Crystals of space group Imm2, calculated bulk modulus and mean nearest-neighbour distance

The table lists the bulk modulus and mean nearest-neighbour distance of 13 crystals of space group Imm2, calculated with PBEsol in VASP.

| crystal | bulk modulus (GPa) | mean nearest-neighbour distance (Å) |
|---|---|---|
| GaB2P3 | 132.75 | 2.03 |
| AlB2P3 | 130.98 | 2.03 |
| SiSnC2O8 | 98.41 | 1.43 |
| Si9Sn | 85.78 | 2.37 |
| Al3AsP2 | 81.85 | 2.38 |
| Al3In2AsP4 | 75.59 | 2.41 |
| Be4CdSe4S | 75.50 | 2.24 |
| Ga2In3As2P3 | 67.42 | 2.48 |
| AlGa2SbAs2 | 62.84 | 2.50 |
| GaIn4As4P | 59.84 | 2.56 |
| Hg5TeSe2S2 | 52.18 | 2.63 |
| CdHg4Se5 | 51.57 | 2.65 |
| In2Se2S | 23.79 | 2.49 |

A larger mean nearest-neighbour distance tends to go with a lower bulk modulus. Al3AsP2 and Be4CdSe4S run against the tendency. Al3AsP2 has the larger mean nearest-neighbour distance, 2.38 Å against 2.24 Å, yet the higher bulk modulus, 81.85 GPa against 75.50 GPa. For Ga2In3As2P3 the mean nearest-neighbour distance is 2.48 Å and the bulk modulus is 67.42 GPa. For In2Se2S they are 2.49 Å and 23.79 GPa, so only the bulk modulus differs clearly. The bulk modulus is highest for GaB2P3 and lowest for In2Se2S, at 132.75 GPa and 23.79 GPa. Of the crystals, 4 contain selenium. Their mean bulk modulus is 50.76 GPa, against 88.38 GPa for the rest.